The table below lists distance to the site's neighbours and substitution energy for 10 point defects in crystals that contain indium. All values are calculated, using PBEsol in Quantum ESPRESSO 7.5.

```
crystal,crystal structure,defect,mean distance to neighbours (Å),substitution energy (eV)
AlInCu2O4,P2/m,"Cl-doped, cell of 32 atoms",2.56,4.0
InHgPt,P3m1,"Ge-doped, cell of 36 atoms",2.57,0.3
In2BP2N,P3m1,"Si-doped, cell of 24 atoms",1.76,-0.5
Ga2InN3,P6_3mc,"Zn-doped, cell of 36 atoms",1.99,0.7
YGa2InN4,I-4,"Hf-doped, cell of 32 atoms",2.08,0.4
GaInN2,R3m,"C-doped, cell of 28 atoms",2.07,3.5
MgAlInO4,R3m,"Sn-doped, cell of 28 atoms",2.06,5.2
GaIn2SbAs2,P3m1,"Zn-doped, cell of 24 atoms",2.51,0.2
Sc3InN4,R-3m,"C-doped, cell of 32 atoms",2.26,3.7
In2Au,antifluorite,"Hg-doped, cell of 24 atoms",2.92,0.7
```

The substitution energy ranges from −0.5 eV for Si-doped In2BP2N to 5.2 eV for Sn-doped MgAlInO4. In this set, distance to the site's neighbours and substitution energy look unrelated.

The defects are neutral. Their energies are for atoms exchanged with the pure elements.